The band gap, formation energy, volume per atom and density of states near the Fermi level of 10 crystals that contain sodium were calculated with PBE by means of SIESTA. The values are reported in the table below. With PBE, band gaps are usually obtained smaller than the measured values.

| crystal | band gap (eV) | formation energy (eV/atom) | volume per atom (Å³) | DOS within 0.2 eV of the Fermi level (states/eV per atom) |
|---|---|---|---|---|
| Na6ZnSn2 (C2/m) | 0.000 | −0.16 | 28.6 | 0.11 |
| Na2NbZnO4 (P-6m2) | 0.000 | −1.82 | 14.3 | 0.12 |
| Na2CuBiF6 (P4/mmm) | 0.000 | −2.13 | 18.4 | 0.13 |
| Na3Ag2 (P4/mmm) | 0.000 | 0.02 | 25.1 | 0.28 |
| Na4Mg2CS2 (P4/mmm) | 0.000 | −0.21 | 20.8 | 0.40 |
| Na4Cd2CS2 (P4/mmm) | 0.000 | −0.12 | 21.3 | 0.40 |
| Na6ZnGa2 (C2/m) | 0.000 | −0.02 | 27.0 | 0.40 |
| NaCrF3 (Cmcm) | 0.000 | −2.53 | 12.7 | 0.53 |
| NaScInHg (P4/nmm) | 0.000 | −0.30 | 23.0 | 0.54 |
| NaPdPtSb (P3m1) | 0.000 | −0.12 | 21.4 | 0.56 |

Crystals with a larger volume per atom tend to have a higher formation energy as well. The tendency does not hold for Na6ZnSn2 and Na3Ag2. Here Na6ZnSn2 has the larger volume per atom (28.6 Å³, against 25.1 Å³ for Na3Ag2), but its formation energy, −0.16 eV/atom, is lower than the 0.02 eV/atom found for Na3Ag2.